# Crystals of space group Pmmn: volume per atom, formation energy and density

We calculated the volume per atom, formation energy and density of 8 crystals of space group Pmmn with PBEsol, using CP2K 2026.2, and collect the values below. No calculation was needed for the mean atomic mass, which follows from the formula.

```
crystal   volume per atom (Å³)  formation energy (eV/atom)  density (g/cm³)  mean atomic mass (u)
RuB2                      8.92                     -0.3254              7.6                  40.9
HfNb3C4                  11.37                     -0.6104              9.2                  63.2
Cu3Ge                    12.44                     -0.0135              8.8                  65.8
NbNi2Ge                  13.26                     -0.3167              8.9                  70.7
HfNb3Si4                 16.02                     -0.4446              7.4                  71.2
HfNb3Ge4                 17.26                     -0.3272              9.0                  93.5
CuAg2Sn                  17.49                      0.0486              9.4                  99.5
SnPbTeS                  29.43                     -0.4288              6.9                 121.4
```

Ordering the crystals by mean atomic mass and by volume per atom gives identical sequences. SnPbTeS reaches the largest volume per atom in the table (29.43 Å³), while RuB2 has the smallest (8.92 Å³). Along HfNb3C4 11.37 Å³, HfNb3Si4 16.02 Å³, HfNb3Ge4 17.26 Å³, where a single element moves down its group, the volume per atom rises steadily.